## The maximum atomic spin moment, distance to the site's neighbours and density of states near the Fermi level of point defects in crystals that contain chlorine

This table gives 7 point defects in crystals that contain chlorine and their maximum atomic spin moment, distance to the site's neighbours and density of states near the Fermi level. All values come from PBEsol calculations run in VASP 6.6.1.

```
crystal	crystal structure	defect	max. spin moment of an atom (μB)	mean distance to neighbours (Å)	DOS within 0.4 eV of the Fermi level (states/eV per atom)
Sr3Fe2Cl2O5	I4/mmm	25% Te	3.04	3.17	0.35
Cs2TiPCl	P-6m2	Se-doped, cell of 35 atoms	1.39	2.57	0.58
TiHClO	Pmm2	12.5% Te	0.94	2.50	0.47
Fe2AsCl	–	25% Te, sheet	2.24	2.50	0.62
CsCoCl3	P6_3/mmc	16.7% Cu	2.47	2.43	0.64
RbKWCl6	F-43m	V-doped, cell of 36 atoms	1.78	2.36	0.72
VClO	–	25% S, sheet	1.76	2.20	0.67
```

The lowest density of states near the Fermi level is found for Sr3Fe2Cl2O5 with 25% Te, with 0.35 states/eV per atom. The highest is found for V-doped RbKWCl6, with 0.72 states/eV per atom. Crystals with a higher density of states near the Fermi level mostly have a smaller distance to the site's neighbours. The tendency does not hold for Se-doped Cs2TiPCl and TiHClO with 12.5% Te. The density of states near the Fermi level of Se-doped Cs2TiPCl is higher: 0.58 states/eV per atom against 0.47 states/eV per atom. But its distance to the site's neighbours is larger: 2.57 Å against 2.50 Å. Averaged over the 3 crystals that contain oxygen, the density of states near the Fermi level is 0.50 states/eV per atom. Averaged over the others, it is 0.64 states/eV per atom.